The ionisation energy and electron affinity of 9 films with (110) faces are shown below. They were computed with VASP at the HSE06 level. The crystal structures had been relaxed with PBEsol before these calculations.

```
crystal         crystal structure                    film  ionisation energy (eV)  electron affinity (eV)
ZrPtGe(110)          half-Heusler                   8.7 Å                     4.1                    3.80
Sc2AlGaN4(110)             P4/mmm                  10.8 Å                     4.4                    2.86
CaTe(110)                       –  9 Å, Ca at the surface                     4.9                    2.43
InSb(110)             zinc blende                   6.9 Å                     4.9                    4.25
ZnSnAs2(110)                I-42d                   6.2 Å                     5.3                    4.79
RbI(110)                CsCl type                  15.4 Å                     5.6                    1.42
MgGeAs2(110)                I-42d                   4.2 Å                     5.8                    4.08
CdO(110)              zinc blende                   3.6 Å                     6.5                    4.32
CdCN2(110)                  I-42d                   6.9 Å                     6.7                    2.92
```

The smallest electron affinity is found for RbI(110), with 1.42 eV. The largest is found for ZnSnAs2(110), with 4.79 eV. In this table, the electron affinity and the ionisation energy show no clear relation. With an electron affinity of 4.25 eV, InSb(110) is close to CdO(110) at 4.32 eV. Yet the ionisation energy of InSb(110) is 4.9 eV, against 6.5 eV for CdO(110).